# Calculated volume per atom and elastic constant C13 of crystals that contain silicon

The volume per atom and elastic constant C13 of 11 crystals that contain silicon were calculated with VASP 6.6.1 at the LDA level and are collected in the table.

```
crystal	volume per atom (Å³)	C13 (GPa)
SnSiO4 (I4_1md)	9.814	168
YTaSi2O8 (I-4m2)	10.783	146
TiSi3C4 (P3m1)	10.802	100
ZrHfSiGeO8 (I-4m2)	10.993	155
HfSiC2 (P3m1)	12.734	140
WSi2 (P6_222)	13.185	157
MoSiGe (I4mm)	13.865	99
SiGeS4 (P-4m2)	20.410	16
SiGe (R-3m)	20.880	37
Si3Sn (P-4m2)	22.863	55
Si2Ge3Sn (I-4m2)	23.238	50
```

At the top end, SnSiO4 reaches an elastic constant C13 of 168 GPa, and at the bottom end SiGeS4 has 16 GPa. Crystals with a higher elastic constant C13 tend to have a smaller volume per atom. Not every pair fits. WSi2 has an elastic constant C13 of 157 GPa and TiSi3C4 one of 100 GPa, yet the volume per atom of WSi2 (13.185 Å³) is larger than that of TiSi3C4 (10.802 Å³). The mean elastic constant C13 is 156 GPa for the 3 crystals that contain oxygen and 82 GPa for the others.